Comparing crystals of two elements by shear modulus, minimum optical phonon frequency and elastic constant C44

This page gives calculated shear modulus, minimum optical phonon frequency and elastic constant C44 for 20 crystals of two elements. The calculations were done in VASP 6.6.1 at the r2SCAN level.

```
crystal,structure,shear modulus (GPa),min. optical phonon at Γ (cm⁻¹),C44 (GPa)
TaP,WC type,132.2,321,202.65
Al2O3,R-3c,168.4,312,154.08
Al2Co,antifluorite,55.6,281,52.49
CaF2,fluorite,44.9,271,36.79
WSi2,I4/mmm,207.3,264,219.38
AlFe3,Cu3Au type,43.5,245,137.90
AlNi3,Cu3Au type,99.8,219,150.59
Li3Ge,Fm-3m,25.0,219,45.75
CrSi2,P6_422,176.8,211,170.59
PdO,P4_2/mmc,36.6,157,26.52
Ge5C3,P-43m,107.5,148,128.41
ZrW2,cubic Laves,93.7,141,103.03
Mg3As2,P-3m1,26.5,113,26.90
TaN,wurtzite,78.8,86,57.03
SiGe,wurtzite,63.5,79,50.85
Rb2Se,antifluorite,6.7,77,6.07
CaIn3,Cu3Au type,23.3,75,26.22
CaPd2,cubic Laves,40.0,67,49.02
MgTe,wurtzite,13.4,42,11.70
HgS,P3_221,11.2,36,15.08
```

On the whole, the minimum optical phonon frequency and the elastic constant C44 go up together: a higher minimum optical phonon frequency tends to come with a higher elastic constant C44. CaF2 and Ge5C3 go the other way. Although the minimum optical phonon frequency of CaF2 (271 cm⁻¹) is higher than that of Ge5C3 (148 cm⁻¹), the elastic constant C44 of CaF2 (36.79 GPa) is lower than that of Ge5C3 (128.41 GPa). In terms of minimum optical phonon frequency, HgS sits at the low end with 36 cm⁻¹ and TaP at the high end with 321 cm⁻¹.